All values in the table come from PBEsol calculations in the unnamed plane-wave code, and they cover the defect formation energy, maximum shift of a host atom and maximum atomic spin moment of 10 point defects in crystals that contain lanthanum.

| crystal | crystal structure | defect | defect formation energy (eV) | max. shift of a host atom (Å) | max. spin moment of an atom (μB) |
|---|---|---|---|---|---|
| LaScO3 | Pnma | La vacancy, cell of 39 atoms | 12.6 | 0.516 | 0.335 |
| LaScFeBiO6 | R3 | F interstitial, cell of 31 atoms | -1.7 | 1.187 | 3.733 |
| LaFeSi | P4/nmm | La-on-Fe antisite, cell of 24 atoms | 3.6 | 0.473 | 0.620 |
| LaGaO3 | Imma | La vacancy, cell of 29 atoms | 12.8 | 0.261 | 0.403 |
| Sr2LaRuO6 | R-3 | O vacancy, cell of 29 atoms | 3.3 | 1.224 | 1.208 |
| LaTbCo4 | F-43m | La-on-Tb antisite, cell of 24 atoms | 0.5 | 0.060 | 5.875 |
| LaNi5 | P6/mmm | La vacancy, cell of 35 atoms | 4.9 | 0.326 | 0.482 |
| LaOF | R-3m | F vacancy, cell of 23 atoms | 6.3 | 0.033 | 0.048 |
| LaMnSi2 | Cmcm | Mn interstitial, cell of 33 atoms | 1.7 | 0.254 | 1.709 |
| LiLa2FeO6 | R-3 | Fe vacancy, cell of 39 atoms | 10.6 | 0.113 | 2.212 |

Crystals with a larger maximum atomic spin moment mostly have a lower defect formation energy, though not in every case. The Fe vacancy in LiLa2FeO6 doesn't follow this. Its maximum atomic spin moment is larger than that of the La-on-Fe antisite in LaFeSi (2.212 μB against 0.620 μB), yet its defect formation energy, 10.6 eV, is higher than the 3.6 eV of the La-on-Fe antisite in LaFeSi. The largest maximum atomic spin moment belongs to the La-on-Tb antisite in LaTbCo4 (5.875 μB), while the F vacancy in LaOF has the smallest (0.048 μB).

All defects here are neutral. Their energies refer to atoms exchanged with the pure elements.